**The band gap and effective hole mass of crystals of space group P4/mmm that contain oxygen**

Using VASP 6.6.1 and mBJ, I worked out the band gap and effective hole mass of 11 crystals of space group P4/mmm that contain oxygen. The results are gathered in the table. The structures themselves come from an earlier relaxation with PBE. I include the mean atomic mass for reference. It depends only on the formula.

| crystal | band gap (eV) | hole mass (mₑ) | mean atomic mass (u) |
|---|---|---|---|
| LiMg6AlO8 | 5.387 | 1.711 | 19 |
| LiMg6GaO8 | 4.205 | 1.808 | 22 |
| Y2ScAlO6 | 3.358 | 1.191 | 35 |
| Ti2SnPbO6 | 1.671 | 0.521 | 52 |
| TaAlSn2O6 | 1.914 | 0.489 | 54 |
| ScTaSn2O6 | 2.402 | 0.521 | 56 |
| RbHf2AlO6 | 4.752 | 2.946 | 57 |
| TiSiPb2O6 | 1.879 | 0.515 | 59 |
| TaInSn2O6 | 2.537 | 0.666 | 63 |
| Ba3HfSn2O9 | 2.641 | 1.892 | 65 |
| NbGaPb2O6 | 1.799 | 0.619 | 67 |

The effective hole masses range from 0.489 mₑ for TaAlSn2O6 up to 2.946 mₑ for RbHf2AlO6. I see a general tendency for the band gap to be larger when the effective hole mass is larger. It is a tendency, not a law. The rule does not hold for Ti2SnPbO6 compared with TaAlSn2O6. Its effective hole mass is larger (0.521 mₑ versus 0.489 mₑ), but its band gap is smaller (1.671 eV versus 1.914 eV). I found another exception in Ba3HfSn2O9 and LiMg6AlO8. Although Ba3HfSn2O9 has the larger effective hole mass of the two, 1.892 mₑ versus 1.711 mₑ, its band gap is smaller: 2.641 eV against 5.387 eV for LiMg6AlO8. On average, the effective hole mass is 0.552 mₑ for the 3 crystals that contain lead and 1.403 mₑ for the rest.